Computed net spin moment per atom, degree of spin polarisation near the Fermi level and Fermi velocity for crystals that contain platinum

Here are the net spin moment per atom, degree of spin polarisation near the Fermi level and Fermi velocity of 12 crystals that contain platinum. None of these values is taken from experiment: each comes from my own r2SCAN calculation in VASP 6.6.1. I did not relax the structures again, as this had been done beforehand with PBEsol.

| crystal | structure | net moment per atom (μB) | degree of spin polarisation (%) | mean Fermi velocity (×10⁵ m/s) |
|---|---|---|---|---|
| Co2NiPt | P4mm | 1.214 | 69 | 3.206 |
| Co2NiPt | Cmmm | 1.227 | 62 | 4.127 |
| CePt | Cmcm | 0.413 | 68 | 1.588 |
| MnFeNiPt | P3m1 | 1.815 | 32 | 4.914 |
| FeNiPdPt | Pmmm | 1.242 | 59 | 4.170 |
| FePt | WC type | 1.625 | 61 | 3.940 |
| Co3Pt | Cu3Au type | 1.554 | 72 | 4.000 |
| Co2NiPt | Pmmm | 1.247 | 63 | 3.491 |
| VPtSi | half-Heusler | 0.333 | 100 | 1.849 |
| MnNiPt | P3m1 | 1.624 | 36 | 5.447 |
| CoPt | WC type | 1.148 | 64 | 4.215 |
| FeNiPt2 | P4/mmm | 1.274 | 53 | 4.338 |

In most cases, the crystal with the higher degree of spin polarisation near the Fermi level has the smaller net spin moment per atom. The tendency does not hold for Co3Pt and Co2NiPt (Cmmm): although the degree of spin polarisation near the Fermi level of Co3Pt (72 %) is higher than that of Co2NiPt (Cmmm) (62 %), the net spin moment per atom of Co3Pt (1.554 μB) is larger than that of Co2NiPt (Cmmm) (1.227 μB). I average the net spin moment per atom separately: 1.489 μB for the 4 crystals that contain iron, and 1.095 μB for the rest.